Crystals that contain sulfur compared by effective electron mass, static permittivity and maximum zone-centre phonon frequency without LO shift

Values of effective electron mass, static permittivity and maximum zone-centre phonon frequency without LO shift were computed with PBEsol in Quantum ESPRESSO 7.5 for 12 crystals that contain sulfur. They are listed below.

| crystal | electron mass (mₑ) | static relative permittivity | max. phonon at Γ, no LO shift (cm⁻¹) |
|---|---|---|---|
| ScAgS2 (P3m1) | 0.82 | 18.3 | 356 |
| Ga2CdS4 (spinel) | 0.11 | 14.8 | 392 |
| MgCu2SiS4 (I-42m) | 0.23 | 9.2 | 501 |
| MgBeCdS3 (P3m1) | 0.24 | 8.6 | 591 |
| AlInS3 (R3c) | 0.14 | 18.1 | 368 |
| GeSnS4 (I-4) | 0.33 | 9.6 | 385 |
| CsKS (half-Heusler) | 0.35 | 7.2 | 145 |
| Mg2Zn2SeS3 (P3m1) | 0.19 | 8.2 | 383 |
| Zn4SeS3 (P3m1) | 0.15 | 9.2 | 336 |
| Mg3ZnSeS3 (Pmm2) | 0.22 | 7.5 | 353 |
| Mg3Se2S (P3m1) | 0.21 | 7.1 | 357 |
| Ba3SeS2 (P-3m1) | 0.41 | 14.3 | 228 |

The static permittivity ranges from 7.1 for Mg3Se2S to 18.3 for ScAgS2. Comparing the static permittivity with the maximum zone-centre phonon frequency without LO shift for these crystals gives no clear relation.

CsKS and Mg3Se2S have nearly the same static permittivity (7.2 and 7.1) but clearly different maximum zone-centre phonon frequencies without LO shift (145 cm⁻¹ and 357 cm⁻¹). Of the crystals in the table, 5 contain magnesium. Their mean static permittivity is 8.1, while that of the others is 13.1.